Formation energy, mean nearest-neighbour distance and maximum zone-centre phonon frequency without LO shift for crystals of four elements

The table below lists the formation energy, mean nearest-neighbour distance and maximum zone-centre phonon frequency without LO shift of 18 crystals of four elements, all calculated with PET-MAD-S 1.6+D3(BJ) in UPET.

```
crystal,formation energy (eV/atom),mean nearest-neighbour distance (Å),"max. phonon at Γ, no LO shift (cm⁻¹)"
BiPTe2Se (R3m),-0.07,2.86,293.51
AsPI4N2 (Cm),-0.12,2.06,1091.33
GaIn5Sb4P2 (Cm),-0.22,2.61,325.40
AlGa3Sb3As (R3m),-0.28,2.57,338.72
Ga6SbAsP4 (Pm),-0.42,2.37,372.07
Al2B4PN5 (Amm2),-0.42,1.48,1689.08
TaGaAs2Br2 (Pm),-0.50,2.56,274.19
AlB2PN2 (Cm),-0.64,1.58,1404.38
Al4GaAsP4 (R3m),-0.65,2.36,484.33
Zn5PbSe3S3 (Cm),-0.81,2.39,346.35
TiSn2Se2S4 (P-3m1),-0.83,2.56,352.05
TiSnSe3S (P3m1),-0.90,2.59,322.37
LaBe2N2Cl (P-6m2),-1.00,2.05,794.07
ZrPtSe2S2 (Pm),-1.02,2.48,350.92
YSc2InN4 (R-3m),-1.64,2.29,660.82
ZrHf2Se3S3 (P3m1),-1.73,2.60,314.24
YSc2Al2N5 (R-3m),-1.83,2.16,745.37
Na2CdCl2F2 (P4/mmm),-2.15,2.47,527.67
```

Crystals with a higher maximum zone-centre phonon frequency without LO shift mostly have a smaller mean nearest-neighbour distance. A case that runs against it is GaIn5Sb4P2, whose maximum zone-centre phonon frequency without LO shift of 325.40 cm⁻¹ exceeds the 274.19 cm⁻¹ of TaGaAs2Br2, while its mean nearest-neighbour distance of 2.61 Å is larger than the value for TaGaAs2Br2, 2.56 Å. Of the crystals in the table, Al2B4PN5 has the highest maximum zone-centre phonon frequency without LO shift, 1689.08 cm⁻¹, and TaGaAs2Br2 the lowest, 274.19 cm⁻¹.